The following table contains calculated values: the maximum gap near the Fermi level and maximum shift of a host atom of 9 point defects in crystals that contain indium, obtained with PBEsol in the unnamed code.

```
crystal        crystal structure                                                               defect  max. gap near the Fermi level (eV)  max. shift of a host atom (Å)
YAl6GaIn4N12                  P1                    Ga-on-In antisite (site 1 of 4), cell of 24 atoms                               1.718                            0.2
Al2Ga3InAs4P2                 P1                     P-on-As antisite (site 4 of 8), cell of 24 atoms                               0.995                            0.1
YSc2In2N5                   C2/m                                  In-on-Sc antisite, cell of 30 atoms                               1.755                            0.1
Al4GaInAs2P4                  C2                                    Ga interstitial, cell of 49 atoms                               0.592                            0.2
ZnIn2Se4                     I-4  Zn vacancy, −1% biaxial strain in the (001) plane, cell of 34 atoms                               0.904                            0.3
Al2In5P7                     R3m                                     O interstitial, cell of 43 atoms                               1.070                            0.4
Sc3Zn2InO8                    Cm                           Sc vacancy (site 1 of 3), cell of 27 atoms                               2.379                            0.7
Ga3InAs4                   P-43m                                         As vacancy, cell of 31 atoms                               0.343                            1.0
Al3InAs3P                     Pm                                  Al-on-In antisite, cell of 32 atoms                               1.438                            0.1
```

No clear connection between the maximum shift of a host atom and the maximum gap near the Fermi level can be seen among these crystals. The 5 crystals that contain aluminium have a mean maximum shift of a host atom of 0.2 Å, while the others have one of 0.5 Å.